Elastic constants C13 for a set of crystals of space group P3m1 that contain sulfur

For 16 crystals of space group P3m1 that contain sulfur, the elastic constants C13 were computed with PBE, using GPAW. The results are given in the table. The mean atomic mass is included for reference. It is fixed by the formula, not computed.

| crystal | mean atomic mass (u) | C13 (GPa) |
|---|---|---|
| BeCd2SeS2 | 63 | 40.6 |
| CdZnS2 | 60 | 39.5 |
| MgZn2CdS4 | 49 | 39.4 |
| Mg2ZnCdS4 | 44 | 38.6 |
| MgCd3S4 | 61 | 38.2 |
| ZnCdHgS3 | 79 | 38.1 |
| Cd2HgS3 | 87 | 36.2 |
| CdHgS2 | 94 | 36.2 |
| Cd2SeS | 84 | 34.2 |
| Cd2HgSeS2 | 95 | 33.9 |
| CdHgSeS | 106 | 32.6 |
| Zn4Te2SeS | 78 | 28.4 |
| Mg3TeSeS | 52 | 27.9 |
| Hg4TeSe2S | 140 | 27.7 |
| LiGaSeS | 47 | 18.5 |
| LiInS2 | 46 | 16.3 |

- In this table there is no clear relation between the elastic constant C13 and the mean atomic mass.
- Looking at the elastic constant C13 column, the largest value is 40.6 GPa for BeCd2SeS2 and the smallest is 16.3 GPa for LiInS2.
- The mean elastic constant C13 is 37.0 GPa for the 11 crystals that contain cadmium and 23.8 GPa for all others.